Exercise: mean nearest-neighbour distance and formation energy for crystals of space group P4/nmm

Below are 10 crystals of space group P4/nmm. For each one the mean nearest-neighbour distance and formation energy were calculated with r2SCAN, using VASP.

| crystal | mean nearest-neighbour distance (Å) | formation energy (eV/atom) |
|---|---|---|
| KCdSb | 3.1798 | −0.518 |
| ThAu2Ge2 | 2.7007 | −0.492 |
| SrZnAsF | 2.5238 | −2.124 |
| NbAu | 2.8424 | −0.103 |
| NbCrN | 2.0802 | −0.828 |
| CaFeAsF | 2.3180 | −1.873 |
| ThPb2 | 3.2440 | −0.304 |
| CdCoO2 | 2.0770 | −1.049 |
| MgSnO2 | 2.0482 | −1.978 |
| LiAlGe | 2.6114 | −0.288 |

- Sort the crystals by mean nearest-neighbour distance. The formation energy then mostly grows as well. So a larger mean nearest-neighbour distance tends to mean a higher formation energy.
- Compare KCdSb and LiAlGe. The mean nearest-neighbour distance is larger for KCdSb, 3.1798 Å against 2.6114 Å. Still, the formation energy of KCdSb is lower, −0.518 eV/atom against −0.288 eV/atom.
- ThPb2 has the largest mean nearest-neighbour distance in the table, 3.2440 Å. The smallest mean nearest-neighbour distance belongs to MgSnO2, with 2.0482 Å.